The table below lists the formation energy, mean nearest-neighbour distance and band gap of 11 crystals that contain iodine, all calculated with PBEsol in GPAW 26.7.0. Band gaps calculated with PBEsol are usually smaller than measured ones.

| crystal | structure | formation energy (eV/atom) | mean nearest-neighbour distance (Å) | band gap (eV) |
|---|---|---|---|---|
| Cs3RbIBrCl2 | P4/mmm | -1.8729 | 3.53 | 4.13 |
| Cs2TeI3Br3 | R3m | -1.1539 | 3.06 | 1.58 |
| K2Ge2I3Br3 | Cm | -1.0609 | 2.83 | 0.58 |
| AlCuIN | R3m | 0.1911 | 2.11 | 0.00 |
| Rb2GeSnI6 | P4/mmm | -1.0044 | 3.19 | 0.00 |
| Ba2MgI2Cl4 | I4/mmm | -2.0896 | 2.67 | 3.57 |
| Rb2AuSbI6 | P4/mmm | -0.8814 | 3.12 | 0.00 |
| Pb2SbI | P3m1 | -0.2520 | 3.13 | 0.25 |
| Cs2HfI3Cl3 | R3m | -1.7776 | 2.88 | 2.44 |
| Hf2Si2PI | P4mm | -0.7230 | 2.67 | 0.00 |
| CsIF2 | R-3m | -1.9257 | 2.33 | 2.47 |

The highest formation energy in the table belongs to AlCuIN (0.1911 eV/atom), the lowest to Ba2MgI2Cl4 (-2.0896 eV/atom). As a rule, though not always, a crystal with a higher formation energy has a smaller band gap. Pb2SbI and Rb2GeSnI6 go against this trend. Pb2SbI has the higher formation energy of the two (-0.2520 eV/atom against -1.0044 eV/atom), yet its band gap, 0.25 eV, is larger than that of Rb2GeSnI6, 0.00 eV. The mean formation energy is -1.9134 eV/atom for the 3 crystals that contain chlorine and -0.8513 eV/atom for all other crystals in the table.